The density and mean nearest-neighbour distance shown below were computed for 14 crystals that contain tin using rigid-ion Morse in LAMMPS 22 Jul 2025. Unlike the other columns, the mean atomic mass is fixed by the formula and needs no calculation.

| crystal | structure | density (g/cm³) | mean atomic mass (u) | mean nearest-neighbour distance (Å) |
|---|---|---|---|---|
| Ba2SrCaSn4O12 | I4/mmm | 6.518 | 53.46 | 2.20 |
| BaSrZrSnO6 | P4_2/mmc | 6.218 | 53.09 | 2.23 |
| NiSnO3 | R-3 | 6.651 | 45.08 | 2.02 |
| CaZnSn2O6 | R3 | 5.942 | 43.89 | 2.05 |
| SiGeSn2O8 | I-4 | 6.149 | 38.84 | 1.75 |
| SiGeSn2O8 | P2_1 | 6.232 | 38.84 | 1.90 |
| Ge3SnO8 | C222 | 5.878 | 38.72 | 1.86 |
| Ca2SnO4 | I4/mmm | 4.552 | 37.55 | 2.08 |
| Mg3ZnSn2O8 | Pm | 5.374 | 35.98 | 2.01 |
| SiGeSnO6 | P2 | 3.234 | 35.05 | 1.67 |
| TiSiSnO6 | P1 | 3.523 | 32.30 | 1.69 |
| Si2GeSnO8 | Amm2 | 5.433 | 31.29 | 1.81 |
| Si2SnO6 | C2/c | 4.088 | 30.10 | 1.64 |
| Mg4SiSnO8 | I-4 | 3.477 | 26.57 | 1.81 |

The mean nearest-neighbour distance ranges from 1.64 Å for Si2SnO6 to 2.23 Å for BaSrZrSnO6. On the whole, the mean atomic mass is higher where the mean nearest-neighbour distance is larger, although the trend is not strict. Among the departures from this tendency is Mg3ZnSn2O8. Its mean nearest-neighbour distance of 2.01 Å exceeds the 1.75 Å of SiGeSn2O8 (I-4), whereas its mean atomic mass (35.98 u) is lower than the 38.84 u found for SiGeSn2O8 (I-4).